Entries: 10 crystals that contain silicon. Columns: minimum direct gaps, as calculated with G0W0@PBE in VASP. Before these runs, all structures were relaxed using PBE. Mean atomic mass comes from the formula alone, not from the calculations.

| crystal | structure | mean atomic mass (u) | minimum direct gap (eV) |
|---|---|---|---|
| Si3GeO8 | Cmmm | 23.74 | 6.19 |
| Si3Ge | P2_1/m | 39.22 | 0.78 |
| Si2CO6 | C222 | 18.24 | 8.97 |
| OsSi | P2_13 | 109.16 | 0.90 |
| Si3GeO8 | P2/m | 23.74 | 6.10 |
| HfSiC2 | R3m | 57.65 | 1.69 |
| WSiO4 | P-42_1m | 45.99 | 0.52 |
| SiGe3 | R3m | 61.49 | 0.84 |
| Si5Ge | P3m1 | 35.51 | 1.95 |
| SiO2 | Fd-3m | 20.03 | 8.46 |

The mean atomic mass tends to fall as the minimum direct gap rises, with some exceptions. The comparison between OsSi and WSiO4 breaks the pattern. The minimum direct gap is 0.90 eV for OsSi and 0.52 eV for WSiO4, but the mean atomic mass of OsSi, 109.16 u, is higher than the 45.99 u found for WSiO4. The 5 crystals that contain oxygen have a mean minimum direct gap of 6.05 eV. The others average 1.23 eV.